## Computed minimum direct gap and surface energy, films with (11-20) faces

The table lists minimum direct gap and surface energy for 6 films with (11-20) faces, calculated with PBE in GPAW 26.7.0.

<table>
<tr><th>crystal</th><th>crystal structure</th><th>film</th><th>minimum direct gap (eV)</th><th>surface energy (J/m²)</th></tr>
<tr><td>HgZnTe2(11-20)</td><td>R3m</td><td>9.0 Å</td><td>1.067</td><td>0.139</td></tr>
<tr><td>BaSnF6(11-20)</td><td>R-3</td><td>11.4 Å</td><td>5.052</td><td>0.165</td></tr>
<tr><td>K4ZnP2(11-20)</td><td>R-3m</td><td>11.3 Å</td><td>0.573</td><td>0.289</td></tr>
<tr><td>MgCd2SeS2(11-20)</td><td>P3m1</td><td>6.3 Å</td><td>2.014</td><td>0.407</td></tr>
<tr><td>InAlSb2(11-20)</td><td>R3m</td><td>11.4 Å</td><td>0.721</td><td>0.427</td></tr>
<tr><td>In2AsP(11-20)</td><td>P3m1</td><td>6.4 Å</td><td>1.301</td><td>0.482</td></tr>
</table>

The minimum direct gap and the surface energy show no clear relation in this table. Of all entries, BaSnF6(11-20) has the largest minimum direct gap at 5.052 eV, while K4ZnP2(11-20) has the smallest at 0.573 eV.